Computed formation energy, lattice parameter a and maximum atomic spin moment of selected crystals of the Cu3Au type

Calculations with WC in SIESTA 5.4.2 provide the formation energy, lattice parameter a and maximum atomic spin moment of the 6 crystals of the Cu3Au type compiled below. The mean atomic mass requires no calculation, since it is fixed by the chemical formula.

| crystal | formation energy (eV/atom) | mean atomic mass (u) | a (Å) | max. spin moment of an atom (μB) |
|---|---|---|---|---|
| FeAu3 | 0.2233 | 161.69 | 4.0163 | 3.2 |
| MnZn3 | -0.0478 | 62.77 | 3.7388 | 2.8 |
| Fe3Au | 0.1660 | 91.13 | 3.7314 | 2.7 |
| FeCo3 | 0.0187 | 58.16 | 3.5028 | 2.6 |
| Ni3Pd | 0.0430 | 70.62 | 3.5901 | 0.7 |
| Ni3Au | 0.1434 | 93.26 | 3.6463 | 0.5 |

In most cases, the lattice parameter a is larger where the maximum atomic spin moment is larger. The tendency does not hold for FeCo3 relative to Ni3Au: with 2.6 μB against 0.5 μB, FeCo3 has the larger maximum atomic spin moment, but its lattice parameter a of 3.5028 Å is smaller than that of Ni3Au, 3.6463 Å. FeAu3 has the largest maximum atomic spin moment in the table (3.2 μB), and Ni3Au the smallest maximum atomic spin moment (0.5 μB).